Calculated lattice parameter a and Fermi velocity of crystals of space group Imm2

We calculated the lattice parameter a and Fermi velocity of 12 crystals of space group Imm2 using PBE as implemented in CP2K 2026.2. The table below collects the values.

\begin{tabular}{lrr}
\hline
crystal & a (Å) & mean Fermi velocity (×10⁵ m/s) \\
\hline
NiPtW & 2.74 & 4.5 \\
TaNbP2 & 3.34 & 3.5 \\
Ti2CN & 2.97 & 2.6 \\
TaWN2 & 2.91 & 5.4 \\
VNiPt & 2.69 & 3.5 \\
Ta2GeTe & 3.56 & 3.7 \\
AlWMo & 2.69 & 4.9 \\
Ta2CN & 3.00 & 3.5 \\
TaWC2 & 2.96 & 3.3 \\
TaMoC2 & 2.96 & 3.3 \\
NbW2Mo & 3.20 & 7.5 \\
VNiCu & 2.55 & 3.3 \\
\hline
\end{tabular}

No clear link between the lattice parameter a and the Fermi velocity emerged from these values. The mean Fermi velocity was 5.1 ×10⁵ m/s for the 5 crystals that contain tungsten and 3.3 ×10⁵ m/s for the remainder. The Fermi velocity ranged from 2.6 ×10⁵ m/s for Ti2CN to 7.5 ×10⁵ m/s for NbW2Mo.